Listed here are 15 point defects in crystals that contain tin, each with its maximum shift of a host atom and outward shift of the neighbours as calculated in the unnamed code at the r2SCAN level.

```
crystal	crystal structure	defect	max. shift of a host atom (Å)	mean outward shift of neighbours (Å)
TiSnS4	Imma	Sn vacancy, cell of 35 atoms	0.85	0.316
Si5GeSn2	Cm	Si vacancy (site 3 of 3), cell of 31 atoms	0.62	-0.220
SiGe4Sn3	Cm	Sn vacancy (site 3 of 3), cell of 31 atoms	0.60	-0.259
SiGe2Sn	Pmn2_1	Sn vacancy, cell of 31 atoms	0.56	-0.302
HfSn3SeS7	R3m	S vacancy (site 1 of 3), cell of 23 atoms	0.51	0.143
SnSiO4	C222_1	O vacancy (site 2 of 2), cell of 23 atoms	0.50	-0.157
Zr2Sn2SeS7	Cm	Sn-on-S antisite (site 2 of 5), cell of 24 atoms	0.43	0.122
Ge2Sn3C	P3m1	Ge-on-C antisite, cell of 24 atoms	0.32	0.269
Si3GeSn2C4	R3m	Ge-on-C antisite (site 3 of 4), cell of 30 atoms	0.29	0.267
CuSn	NiAs type	Sn-on-Cu antisite, cell of 32 atoms	0.22	0.178
SiSn	zinc blende	Sn vacancy, cell of 31 atoms	0.22	-0.215
Nb4Sn3	I4/mmm	Sn-on-Nb antisite (14-fold site), cell of 35 atoms	0.17	0.054
Ge2SnTe2Se	Cm	Ge-on-Sn antisite, cell of 24 atoms	0.12	-0.077
NiAg2Sn	P4/nmm	Ag-on-Sn antisite, cell of 32 atoms	0.12	0.044
Si2Ge7Sn	R3m	Ge-on-Si antisite (next to 3 Ge and 1 Sn), cell of 40 atoms	0.04	0.034
```

We could not find any clear connection between the maximum shift of a host atom and the outward shift of the neighbours in these crystals. The Sn vacancy in TiSnS4 shows the largest maximum shift of a host atom in this set, 0.85 Å, and the Ge-on-Si antisite in Si2Ge7Sn the smallest, 0.04 Å.